For this table I ran SIESTA 5.4.2 with LDA on 8 crystals of space group P2_1 and took their minimum direct gaps from the output. The atomic positions and cells were taken from a prior PBEsol relaxation. Unlike the other columns, the mean atomic mass needs no calculation. The formula determines it.

| crystal | minimum direct gap (eV) | mean atomic mass (u) |
|---|---|---|
| AlNO4 | 5.49 | 17.50 |
| AlPO4 | 5.59 | 20.33 |
| TaAlO4 | 2.96 | 45.32 |
| ScTaO4 | 3.07 | 48.32 |
| HfTiO4 | 2.49 | 48.39 |
| YTaO4 | 3.17 | 55.64 |
| GaAsP2Se6 | 0.51 | 68.04 |
| Ru2SiGe | 0.27 | 75.71 |

Where the minimum direct gap is larger, the mean atomic mass is mostly lower. Compare YTaO4 with TaAlO4. The minimum direct gap of YTaO4 is 3.17 eV, that of TaAlO4 2.96 eV, but the mean atomic mass of YTaO4, 55.64 u, is higher than that of TaAlO4, 45.32 u. Among the 3 crystals that contain aluminium, the mean minimum direct gap is 4.68 eV, compared with 1.90 eV for the remaining ones. The minimum direct gap ranges from 0.27 eV for Ru2SiGe up to 5.59 eV for AlPO4.